Here are calculated values for 10 crystals of space group P-6m2, covering mean nearest-neighbour distance, density and formation energy, obtained with r2SCAN+rVV10 using the unnamed code.

| crystal | mean nearest-neighbour distance (Å) | density (g/cm³) | formation energy (eV/atom) |
|---|---|---|---|
| MgSnSe2 | 2.61 | 3.8 | -0.691 |
| ScPbSbBr2 | 2.98 | 4.1 | -0.583 |
| ZnSnSe2 | 2.54 | 4.7 | -0.438 |
| La2BeSb2Te | 2.75 | 4.7 | -0.780 |
| CdSnSe2 | 2.66 | 4.8 | -0.328 |
| HgSnSe2 | 2.67 | 5.7 | -0.114 |
| NbWS4 | 2.44 | 6.0 | -1.122 |
| Fe2SeS | 2.33 | 7.1 | -0.039 |
| TaNbW2Se4S4 | 2.50 | 7.5 | -0.954 |
| TaCoTe2Se2 | 2.57 | 8.0 | -0.465 |

Of all the entries, Fe2SeS shows the highest formation energy (-0.039 eV/atom) and NbWS4 the lowest (-1.122 eV/atom). The density does not follow the formation energy in any clear way in this set. For the 7 crystals that contain selenium, the mean formation energy is -0.433 eV/atom. The rest of the table averages -0.828 eV/atom. The formation energy increases monotonically through ZnSnSe2 -0.438 eV/atom, CdSnSe2 -0.328 eV/atom, HgSnSe2 -0.114 eV/atom, which differ only by one element moving down its group.